The table below lists the mean nearest-neighbour distance, surface energy, band gap and ionisation energy of 8 films that contain tellurium, calculated with PBEsol in VASP 6.6.1.

```
crystal          crystal structure    film  mean nearest-neighbour distance (Å)  surface energy (J/m²)  band gap (eV)  ionisation energy (eV)
MgHg2Te3(100)                I-4m2   4.6 Å                                2.743                  0.199            1.5                   5.281
Mg4HgTe5(100)                  I-4  20.4 Å                                2.765                  0.487            1.4                   5.554
In2TeC(11-20)                  R3m   3.9 Å                                2.288                  0.479            1.1                   5.047
MgTe(10-10)               wurtzite   7.9 Å                                2.720                  0.324            2.5                   5.902
Zn2HgTe3(11-20)               P3m1   4.4 Å                                2.595                  0.210            1.9                   5.269
MgHgTeSe(11-20)               P3m1   4.4 Å                                2.587                  0.215            2.1                   5.825
PbTe(100)                NiAs type   4.5 Å                                3.018                  0.256            1.0                   4.811
Mg3TeSeS(11-20)               P3m1  10.6 Å                                2.508                  0.404            2.1                   5.576
```

The band gap ranges from 1.0 eV for PbTe(100) to 2.5 eV for MgTe(10-10). There is a general tendency for the ionisation energy and the band gap to rise together, though not in every case. Compare Mg4HgTe5(100) and Zn2HgTe3(11-20): the ionisation energy is higher for Mg4HgTe5(100) (5.554 eV, against 5.269 eV), but the band gap is smaller (1.4 eV, against 1.9 eV). Compare Mg4HgTe5(100) and Mg3TeSeS(11-20). Their ionisation energies are 5.554 eV and 5.576 eV, nearly equal, but their band gaps are 1.4 eV and 2.1 eV. If you separate the 5 crystals that contain magnesium from the others, the mean band gap comes to 1.9 eV for them and 1.3 eV for the rest.